For each of 10 crystals that contain gold, the table gives the density, volume per atom and Poisson's ratio as calculated with r2SCAN in GPAW.

```
crystal     structure  density (g/cm³)  volume per atom (Å³)  Poisson's ratio
AuPt             R-3m            19.71                16.514             0.40
GaAuTe2         I-42d             7.23                29.984             0.33
AlGaAu   half-Heusler             8.86                18.345             0.37
AgAu3      Cu3Au type            16.43                17.658             0.42
ScAuSn   half-Heusler             8.85                22.558             0.28
ZnAu        CsCl type            13.82                15.761             0.42
NaAuTe       P6_3/mmc             7.21                26.680             0.34
Au3Pd      Cu3Au type            16.93                17.100             0.43
MgAu        CsCl type            10.43                17.614             0.34
Au2Pb     cubic Laves            15.20                21.894             0.40
```

On the whole, the density rises with the Poisson's ratio. For AgAu3 and AuPt the order is different: AgAu3 has the higher Poisson's ratio (0.42 versus 0.40), while its density (16.43 g/cm³) is lower than that of AuPt (19.71 g/cm³).

NaAuTe relative to ScAuSn is a further case. Its Poisson's ratio is higher (0.34 and 0.28 respectively), whereas its density is lower (7.21 g/cm³ and 8.85 g/cm³ respectively). The Poisson's ratio of Au3Pd is the highest in the table, at 0.43, and that of ScAuSn the lowest, at 0.28.